## Crystals of space group I-42d: calculated band gap, mean nearest-neighbour distance and lattice parameter c

For each of 11 crystals of space group I-42d, the workflow calculated the band gap, mean nearest-neighbour distance and lattice parameter c with PBEsol+D3(BJ), using SIESTA 5.4.2. The results are collected in the following table.

```
crystal	band gap (eV)	mean nearest-neighbour distance (Å)	c (Å)
MgHgTe2	1.0	2.7732	13.002
GaCuTe2	0.5	2.5515	11.885
MgPbP2	0.5	2.5407	11.841
MgGeAs2	0.7	2.4755	11.002
MgHgS2	1.5	2.4560	11.678
SnS2	1.4	2.4297	10.550
ZnGeAs2	0.3	2.4272	11.168
ZnGeP2	1.1	2.3348	10.698
MgSiP2	1.1	2.3151	9.909
GaCuS2	1.2	2.2614	10.446
SiS2	2.3	2.1488	8.921
```

The largest mean nearest-neighbour distance in this set belongs to MgHgTe2 (2.7732 Å), and the smallest mean nearest-neighbour distance belongs to SiS2 (2.1488 Å). Comparing the columns shows that a larger lattice parameter c mostly accompanies a larger mean nearest-neighbour distance, even if the pattern has exceptions. A counterexample appears with MgGeAs2 and MgHgS2: with 2.4755 Å against 2.4560 Å, MgGeAs2 has the larger mean nearest-neighbour distance, and still its lattice parameter c is smaller, at 11.002 Å compared with 11.678 Å.